### Survey of density and band gap in crystals of space group P2/m that contain oxygen

The table below lists the density and band gap of 12 crystals of space group P2/m that contain oxygen, all calculated with PBE in CP2K.

| crystal | density (g/cm³) | band gap (eV) |
|---|---|---|
| Zr3SiO8 | 5.034 | 2.55 |
| Zr2HfGeO8 | 6.356 | 2.04 |
| Y4PClO4 | 4.709 | 1.34 |
| Y4AsClO4 | 5.024 | 0.94 |
| Cu7AgO4 | 6.061 | 0.49 |
| Cu7AuO4 | 6.967 | 0.24 |
| TaSbO5 | 6.324 | 0.18 |
| WMoTeO9 | 4.938 | 0.18 |
| WGe2SnO8 | 7.082 | 0.00 |
| Nb2PNO | 4.588 | 0.00 |
| ZnCoPt2O4 | 10.741 | 0.00 |
| Y4SbClO4 | 5.155 | 0.00 |

Moving down a group changes the band gap in a steady downward way here: Y4PClO4 1.34 eV, Y4AsClO4 0.94 eV, Y4SbClO4 0.00 eV. In this table, the density and the band gap show no clear relation to each other. Close in density (5.034 g/cm³ and 5.024 g/cm³), Zr3SiO8 and Y4AsClO4 still end up well apart in band gap (2.55 eV and 0.94 eV).